**Calculated change in volume per atom, density of states near the Fermi level and distance to the site's neighbours of point defects in crystals that contain gold**

The following values of change in volume per atom, density of states near the Fermi level and distance to the site's neighbours were calculated for 10 point defects in crystals that contain gold with HSE06, using the unnamed code.

| crystal | crystal structure | defect | change in volume (%) | DOS within 0.4 eV of the Fermi level (states/eV per atom) | mean distance to neighbours (Å) |
|---|---|---|---|---|---|
| SrGa2Au2 | Cmme | Al-doped, cell of 30 atoms | -0.369 | 0.345 | 2.589 |
| Au5Sn | R32 | W-doped, cell of 24 atoms | -0.414 | 0.301 | 2.915 |
| AuSnSb | P2_13 | Se-doped, cell of 24 atoms | -0.570 | 0.296 | 2.736 |
| Nb3Au2 | I4/mmm | Mo-doped, cell of 25 atoms | -0.701 | 0.475 | 3.001 |
| AuSn | NiAs type | 6.25% Y | 0.412 | 0.295 | 2.969 |
| LaNiAuSn2 | Cmme | Sb-doped, cell of 30 atoms | -0.015 | 0.311 | 2.752 |
| Au | fcc | 6.25% Ca | 2.602 | 0.251 | 2.969 |
| CaAu2Ge2 | I4/mmm | As-doped, cell of 25 atoms | 0.291 | 0.246 | 2.681 |
| Zn5Au | P-62m | 20% Al | 2.288 | 0.137 | 2.796 |
| Ta3Au | Pm-3n | Cu-doped, cell of 32 atoms | -0.724 | 0.825 | 2.823 |

Where the density of states near the Fermi level is higher, the change in volume per atom is usually smaller. Al-doped SrGa2Au2 and Se-doped AuSnSb run against this tendency: Al-doped SrGa2Au2 has the higher density of states near the Fermi level (0.345 states/eV per atom against 0.296 states/eV per atom), yet its change in volume per atom is larger (-0.369 % against -0.570 %). The highest density of states near the Fermi level in the table belongs to Cu-doped Ta3Au, at 0.825 states/eV per atom. The lowest density of states near the Fermi level belongs to Zn5Au with 20% Al, at 0.137 states/eV per atom.